# Mean nearest-neighbour distance, estimated Vickers hardness and elastic constant C33 of crystals that contain nitrogen

Here we look at 12 crystals that contain nitrogen. Their mean nearest-neighbour distance, estimated Vickers hardness and elastic constant C33 were calculated with MACE-MPA-0, using MACE, and are given in the table.

| crystal | structure | mean nearest-neighbour distance (Å) | estimated Vickers hardness (GPa) | C33 (GPa) |
|---|---|---|---|---|
| AlGa2N3 | P3m1 | 1.94 | 15 | 369.3 |
| AlN | wurtzite | 1.90 | 16 | 262.6 |
| GaB2PN2 | I-4m2 | 1.76 | 14 | 260.2 |
| Ge3Sn3N8 | P-6 | 1.91 | 7 | 247.5 |
| Sn3N4 | P6_3/m | 2.05 | 6 | 223.7 |
| AlGa2PN2 | P3m1 | 2.02 | 9 | 220.2 |
| Al3P2N | P3m1 | 2.15 | 6 | 208.1 |
| AlGaIn2N4 | P-42m | 1.99 | 10 | 181.7 |
| AlGa2As2N | P3m1 | 2.21 | 5 | 179.6 |
| In5P3N2 | R3m | 2.34 | 5 | 150.6 |
| In5As2P2N | R3m | 2.48 | 4 | 119.5 |
| In5As4N | R3m | 2.52 | 3 | 108.2 |

In general, the mean nearest-neighbour distance goes down as the elastic constant C33 goes up, although not in every case. This does not hold for AlGa2N3 and GaB2PN2, though: the elastic constant C33 of AlGa2N3 is higher (369.3 GPa compared with 260.2 GPa), yet its mean nearest-neighbour distance is larger than that of GaB2PN2 (1.94 Å compared with 1.76 Å). Sn3N4 compared with AlGaIn2N4 does not follow the tendency either. With 223.7 GPa against 181.7 GPa, Sn3N4 has the higher elastic constant C33, yet Sn3N4 has a mean nearest-neighbour distance of 2.05 Å, which is larger than the 1.99 Å we got for AlGaIn2N4. For the 4 crystals in the table that contain indium, the mean elastic constant C33 comes to 140.0 GPa. For all the others it is 246.4 GPa.